## Band gap and formation energy calculated for crystals of space group Pm that contain sulfur

Calculated values of the band gap and formation energy are reported for 11 crystals of space group Pm that contain sulfur. GPAW was used throughout, with PBEsol as the method. The mean atomic mass in the table is not a result of the calculations but follows directly from the chemical formula.

| crystal | band gap (eV) | formation energy (eV/atom) | mean atomic mass (u) |
|---|---|---|---|
| Sb4Se3SI4 | 1.1 | −0.4219 | 105.30 |
| Mg2Zn2Te3S | 0.5 | −0.6329 | 74.28 |
| Zn2Cd2Hg2Se3S3 | 0.2 | −0.4911 | 90.82 |
| Fe2Te3S | 0.0 | −0.2953 | 87.76 |
| Cu4BiAsP2S4 | 0.0 | −0.1774 | 60.69 |
| Sn4Te3S | 0.0 | −0.3026 | 111.21 |
| KInH2S2 | 0.0 | −0.4535 | 36.68 |
| Ge4Te2SeS | 0.0 | −0.1547 | 82.09 |
| PtSn3Te2Se3S3 | 0.0 | −0.3128 | 94.96 |
| Sn4Te2Se3S3 | 0.0 | −0.3096 | 88.59 |
| Ag2H2SO | 0.0 | −0.2517 | 44.30 |

Of all entries, Ge4Te2SeS shows the highest formation energy (−0.1547 eV/atom) and Mg2Zn2Te3S the lowest (−0.6329 eV/atom). On the whole, crystals with a higher formation energy are found to have a smaller band gap. An exception is found for Sb4Se3SI4 and Zn2Cd2Hg2Se3S3. The formation energy of Sb4Se3SI4 is higher (−0.4219 eV/atom against −0.4911 eV/atom), yet its band gap is larger (1.1 eV against 0.2 eV). As is common for PBEsol, the calculated band gaps tend to be smaller than the measured ones.